### A table of crystals of space group P6_3/mmc that contain yttrium with band gaps

The band gaps below are computed values. We got them with LDA in FLEUR, for 7 crystals of space group P6_3/mmc that contain yttrium. The geometries here were relaxed with PBEsol first. These calculations used them as they were. The mean atomic mass isn't a calculated result. It follows straight from the formula.

\begin{tabular}{lrr}
\hline
crystal & mean atomic mass (u) & band gap (eV) \\
\hline
YScO3 & 36.37 & 3.132 \\
YCuO2 & 46.11 & 2.661 \\
YAgO2 & 57.19 & 2.607 \\
LuYO3 & 62.37 & 3.065 \\
Y & 88.91 & 0.000 \\
LiYO2 & 31.96 & 3.325 \\
YAuO2 & 79.47 & 2.566 \\
\hline
\end{tabular}

- Which crystal has the largest band gap? That's LiYO2, at 3.325 eV. The smallest belongs to Y, at 0.000 eV.
- Now compare the band gap with the mean atomic mass. A larger band gap mostly comes with a lower mean atomic mass.
- Here's an exception. The band gap of LuYO3, 3.065 eV, is larger than the 2.661 eV of YCuO2. Even so, the mean atomic mass of LuYO3 is higher: 62.37 u, where YCuO2 has 46.11 u.
- Here's a series where just one element moves down its group: YCuO2 2.661 eV, YAgO2 2.607 eV, YAuO2 2.566 eV. Each step lowers the band gap.